Calculated minimum direct gaps of crystals of space group I4/mmm

I calculated the minimum direct gaps of 7 crystals of space group I4/mmm with LDA, using CP2K, and collect the results in the table below. Before these calculations, I had relaxed all structures with r2SCAN. Unlike the other columns, the mean atomic mass is not a result of the calculations but is fixed by the formula.

```
crystal	mean atomic mass (u)	minimum direct gap (eV)
Pb3Te2S	151.48	0.25
YSc2InN4	43.71	0.59
La2Mn2Se2O3	65.96	0.75
Na2La2Sn3O10	49.41	1.42
Na2La2Ti3O10	36.91	2.20
Y2MgO4	38.02	3.08
Na3BrCl2	36.63	4.38
```

I observe a general tendency for the minimum direct gap to be smaller in crystals whose mean atomic mass is higher, with some exceptions. I find a departure from this tendency in La2Mn2Se2O3 and YSc2InN4. The mean atomic mass is 65.96 u for La2Mn2Se2O3 and 43.71 u for YSc2InN4, so it is higher for La2Mn2Se2O3, yet the minimum direct gap of La2Mn2Se2O3, 0.75 eV, is larger than the 0.59 eV of YSc2InN4.

Calculations of this kind do not show whether all of these crystals can be made, and some of them exist only on paper.